### Mean nearest-neighbour distance, density and transverse speed of sound of crystals of space group P-3m1 that contain nitrogen

Using UPET with PET-OMat-S, I obtained mean nearest-neighbour distance, density and transverse speed of sound for 17 crystals of space group P-3m1 that contain nitrogen. These are listed in the table.

\begin{tabular}{lrrr}
\hline
crystal & mean nearest-neighbour distance (Å) & density (g/cm³) & transverse speed of sound (km/s) \\
\hline
ScTiN2 & 2.18 & 4.8 & 5.85 \\
AlMoN2 & 2.07 & 6.7 & 5.44 \\
CrMoN2 & 2.08 & 7.9 & 4.81 \\
Ti4NbCrN6 & 2.12 & 6.0 & 4.74 \\
Al2InN3 & 2.11 & 5.9 & 4.70 \\
HfTi2C2N & 2.19 & 8.0 & 4.60 \\
Ti2NbVCr2N6 & 2.09 & 6.3 & 4.49 \\
Sc2InN3 & 2.27 & 5.7 & 4.39 \\
Zr2RuN3 & 2.22 & 8.0 & 4.12 \\
TaNbN2 & 2.24 & 11.4 & 4.03 \\
Ga2InN3 & 2.19 & 7.5 & 3.74 \\
ZrHf2CN2 & 2.29 & 11.1 & 3.67 \\
TiTaCrN3 & 2.11 & 9.2 & 3.55 \\
Hf3TiNb2N6 & 2.22 & 10.6 & 3.49 \\
Hf4NbCrN6 & 2.20 & 11.8 & 3.33 \\
Hf4Al2CN & 2.43 & 10.1 & 3.05 \\
HfTa2N3 & 2.22 & 14.6 & 2.34 \\
\hline
\end{tabular}

- The largest value of transverse speed of sound in this set, 5.85 km/s, is that of ScTiN2. The smallest, 2.34 km/s, is that of HfTa2N3.
- In most cases a higher transverse speed of sound goes along with a lower density.
- An exception is CrMoN2: its transverse speed of sound (4.81 km/s) is higher than that of Sc2InN3 (4.39 km/s), yet its density (7.9 g/cm³) is higher than that of Sc2InN3 (5.7 g/cm³).
- Comparing AlMoN2 with Al2InN3 gives another exception. AlMoN2 has the higher transverse speed of sound, 5.44 km/s compared with 4.70 km/s. Its density, however, is higher, with 6.7 g/cm³ for AlMoN2 and 5.9 g/cm³ for Al2InN3.
- The 6 crystals that contain hafnium have a mean transverse speed of sound of 3.41 km/s. The others have a mean of 4.53 km/s.